Using SIESTA at the optB88-vdW level, we have calculated the band gap and mean nearest-neighbour distance of 6 single layers that contain sulfur, and the table below sets them side by side.

| crystal | band gap (eV) | mean nearest-neighbour distance (Å) |
|---|---|---|
| CrCoS2I2 | 0.00 | 2.4505 |
| ZrSeS | 0.74 | 2.6215 |
| InS | 1.63 | 2.5781 |
| CrCoS2Cl2 | 0.00 | 2.3168 |
| CrCoS2Br2 | 0.00 | 2.3719 |
| SnSeS | 0.88 | 2.6867 |

Among the crystals, 3 contain chromium. Their band gap averages 0.00 eV, and that of the others averages 1.08 eV. We can see a general tendency here: where the band gap is larger, the mean nearest-neighbour distance is mostly larger as well. Looking closely, InS and ZrSeS do not fit the pattern. The band gap is 1.63 eV for InS and 0.74 eV for ZrSeS, while the mean nearest-neighbour distance is 2.5781 Å for InS and 2.6215 Å for ZrSeS, so the mean nearest-neighbour distance of InS is smaller.